Calculated values of surface energy and mean nearest-neighbour distance for 7 films with (10-10) faces follow. Method: LDA. Program: Quantum ESPRESSO.

```
crystal,crystal structure,film,surface energy (J/m²),mean nearest-neighbour distance (Å)
InN(10-10),wurtzite,6.1 Å,1.435,2.04
TiMoN2(10-10),P-3m1,9.7 Å,2.432,2.06
Mg2CdO3(10-10),P-3m1,5.3 Å,2.507,1.94
NbN(10-10),NiAs type,5.1 Å,2.683,2.10
Fe2Ni(10-10),CdI2 type,13.5 Å,2.839,2.32
Ta2Nb2BC(10-10),P-3m1,8.1 Å,3.546,2.16
Ru(10-10),hcp,9.3 Å,3.598,2.58
```

A larger mean nearest-neighbour distance mostly goes with a higher surface energy in this table. One case against the trend: for InN(10-10) the mean nearest-neighbour distance is 2.04 Å and the surface energy is 1.435 J/m², for Mg2CdO3(10-10) the mean nearest-neighbour distance is 1.94 Å and the surface energy is 2.507 J/m². The larger mean nearest-neighbour distance here comes with the lower surface energy. The mean nearest-neighbour distance of InN(10-10) and of TiMoN2(10-10) is almost equal, 2.04 Å against 2.06 Å. The surface energy is not: 1.435 J/m² against 2.432 J/m².